## Maximum atomic spin moment and density of states near the Fermi level of crystals of three elements: calculated values

Using Elk at the WC+SOC level, the maximum atomic spin moment and density of states near the Fermi level were worked out for 6 crystals of three elements, as the table shows. The structures used here had first been relaxed with PBEsol. Unlike the other columns, the mean atomic mass required no calculation beyond the formula.

| crystal | max. spin moment of an atom (μB) | DOS within 0.2 eV of the Fermi level (states/eV per atom) | mean atomic mass (u) |
|---|---|---|---|
| CaFeO3 (cubic perovskite) | 2.662 | 0.2 | 29 |
| BaFeO3 (cubic perovskite) | 2.739 | 0.2 | 48 |
| CaMnSn (P4/nmm) | 3.434 | 0.8 | 71 |
| CaMnPb (P4/nmm) | 3.626 | 0.8 | 101 |
| MnPtSb (half-Heusler) | 3.788 | 0.3 | 124 |
| MnPdSb (half-Heusler) | 3.847 | 0.3 | 94 |

The mean atomic mass and the maximum atomic spin moment tended to go up together in this table. One exception was CaMnPb compared with MnPdSb. Its mean atomic mass was higher, at 101 u versus 94 u, but its maximum atomic spin moment, at 3.626 μB, was smaller than the 3.847 μB of MnPdSb. The maximum atomic spin moment ranged from 2.662 μB for CaFeO3 to 3.847 μB for MnPdSb.